## Calculated maximum shift of a host atom, defect formation energy and outward shift of the neighbours for point defects in crystals that contain magnesium

Computed values of the maximum shift of a host atom, defect formation energy and outward shift of the neighbours are given for 16 point defects in crystals that contain magnesium. We used SevenNet-l3i5 within SevenNet.

| crystal | crystal structure | defect | max. shift of a host atom (Å) | defect formation energy (eV) | mean outward shift of neighbours (Å) |
|---|---|---|---|---|---|
| MgZn2CdO4 | P3m1 | Zn-on-Cd antisite, cell of 32 atoms | 0.22 | -1.106 | -0.17 |
| MgBeO2 | P3m1 | Be-on-Mg antisite, cell of 36 atoms | 0.23 | -0.523 | -0.22 |
| MgTiO3 | – | Ti-on-Mg antisite, sheet, cell of 30 atoms | 0.19 | -0.240 | -0.19 |
| MgZrHf2 | Pmm2 | Zr-on-Hf antisite (site 3 of 4), cell of 24 atoms | 0.02 | -0.012 | 0.01 |
| NaMgBO3 | C2/c | Mg-on-Na antisite, cell of 36 atoms | 0.46 | 0.639 | -0.15 |
| Mg2Mn2N | P4/mmm | Mn vacancy (10-fold site), cell of 29 atoms | 0.23 | 1.049 | 0.18 |
| MgPbTeSe | R3m | Se vacancy, cell of 27 atoms | 0.39 | 2.103 | 0.39 |
| Mg3Zn2CdO6 | P3m1 | Zn-on-Mg antisite (site 2 of 3), cell of 36 atoms | 0.02 | 2.392 | 0.01 |
| MgO | rock salt | Mg vacancy, cell of 31 atoms | 0.09 | 2.599 | 0.09 |
| MgSiO3 | R32 | Mg-on-Si antisite, cell of 40 atoms | 0.24 | 3.612 | 0.18 |
| MgGa4CdO8 | F-43m | Cd-on-Ga antisite, cell of 28 atoms | 0.28 | 3.731 | 0.21 |
| Mg2Al3InO8 | Cm | O vacancy (site 6 of 8), cell of 55 atoms | 0.69 | 5.117 | 0.13 |
| Mg3ZnO4 | R-3m | O vacancy (next to 3 Mg and 3 Zn), cell of 31 atoms | 0.15 | 5.180 | -0.05 |
| MgZn3O4 | Amm2 | Zn vacancy (site 1 of 2), cell of 31 atoms | 0.26 | 5.374 | 0.23 |
| MgF2 | Imma | F vacancy (3-fold site), cell of 23 atoms | 0.34 | 6.518 | 0.18 |
| Mg2BiO4 | spinel | Bi vacancy, cell of 27 atoms | 0.20 | 6.553 | 0.20 |

The Bi vacancy in Mg2BiO4 has the highest defect formation energy in the table, at 6.553 eV. The Zn-on-Cd antisite in MgZn2CdO4 has the lowest, at -1.106 eV. Crystals with a larger outward shift of the neighbours tend to have a higher defect formation energy. The trend is not strict. The trend does not hold for the Mn vacancy in Mg2Mn2N and the O vacancy in Mg3ZnO4. The Mn vacancy in Mg2Mn2N has an outward shift of the neighbours of 0.18 Å, which is larger than the -0.05 Å of the O vacancy in Mg3ZnO4. Its defect formation energy of 1.049 eV is still lower than the 5.180 eV of the O vacancy in Mg3ZnO4.

Each defect is neutral. Its energy is computed for atoms exchanged with the pure elements.